For 17 crystals of space group P3m1 that contain sulfur, transverse speed of sound and volume per atom were calculated with PET-MAD-S 1.6 in UPET 0.3.1 and are given in the table.

| crystal | transverse speed of sound (km/s) | volume per atom (Å³) |
|---|---|---|
| Hg6Se5S | 1.37 | 29.19 |
| Cd5Hg3SeS7 | 1.54 | 26.07 |
| Cd2HgS3 | 1.54 | 25.64 |
| Mg2Hg4Se3S3 | 1.56 | 26.81 |
| Cd2HgTeS2 | 1.58 | 28.66 |
| Cd4TeSe2S | 1.69 | 29.39 |
| Mg2HgTe2S | 1.76 | 30.57 |
| Zn2Hg2SeS3 | 1.79 | 23.55 |
| ZnCdHgS3 | 1.81 | 23.60 |
| Zn5Hg3SeS7 | 2.01 | 22.27 |
| Zn2HgS3 | 2.09 | 21.60 |
| Zn3TeSeS | 2.40 | 23.50 |
| Zn6TeSe3S2 | 2.42 | 22.60 |
| Zn4TeSeS2 | 2.47 | 22.52 |
| Mg4TeSeS2 | 2.49 | 26.06 |
| MgZn5Se3S3 | 2.56 | 21.68 |
| MgZnSeS | 2.57 | 22.79 |

A tendency showed between volume per atom and transverse speed of sound: as one rose, the other mostly fell. Mg4TeSeS2 and Zn5Hg3SeS7 did not fit the tendency. Mg4TeSeS2 had the larger volume per atom, 26.06 Å³ against 22.27 Å³, and still the higher transverse speed of sound, 2.49 km/s against 2.01 km/s. A further case was recorded for MgZnSeS and Zn2HgS3. Of the two, MgZnSeS had the larger volume per atom, at 22.79 Å³ against 21.60 Å³. Its transverse speed of sound, however, was higher: 2.57 km/s for MgZnSeS against 2.09 km/s for Zn2HgS3. With a volume per atom of 23.60 Å³, ZnCdHgS3 was close to Zn3TeSeS at 23.50 Å³. In transverse speed of sound, however, the two stood apart, at 1.81 km/s and 2.40 km/s.